# Point defects in crystals that contain antimony: distance to the site's neighbours and change in volume per atom

Calculated with LDA in CP2K, the distance to the site's neighbours and change in volume per atom of 7 point defects in crystals that contain antimony are listed here.

```
crystal      crystal structure                                              defect  mean distance to neighbours (Å)  change in volume (%)
Sb2Te2S                    R3m  12.5% Bi, +1.2% biaxial strain in the (0001) plane                            3.118                −0.870
Mo3Sb7                   Im-3m                          As-doped, cell of 40 atoms                            2.838                −0.790
GeBi3SbTe7                P3m1                                            4.76% As                            2.819                −2.042
AlIn2Sb3                 I-4m2                                              10% Ge                            2.696                −0.331
Al2SbAs                    R3m                          Sn-doped, cell of 28 atoms                            2.573                −0.105
Ga3In2SbAs4                R3m                                            16.7% Cd                            2.569                −0.331
CsSbO3        cubic perovskite                                              25% Sn                            2.116                −0.095
```

The largest distance to the site's neighbours is that of Sb2Te2S with 12.5% Bi, at 3.118 Å, and the smallest is that of CsSbO3 with 25% Sn, at 2.116 Å. Crystals with a larger change in volume per atom mostly have a smaller distance to the site's neighbours. The tendency fails for Sb2Te2S with 12.5% Bi and GeBi3SbTe7 with 4.76% As: change in volume per atom −0.870 % against −2.042 %, distance to the site's neighbours 3.118 Å against 2.819 Å. The crystal with the larger change in volume per atom, Sb2Te2S with 12.5% Bi, has the larger distance to the site's neighbours.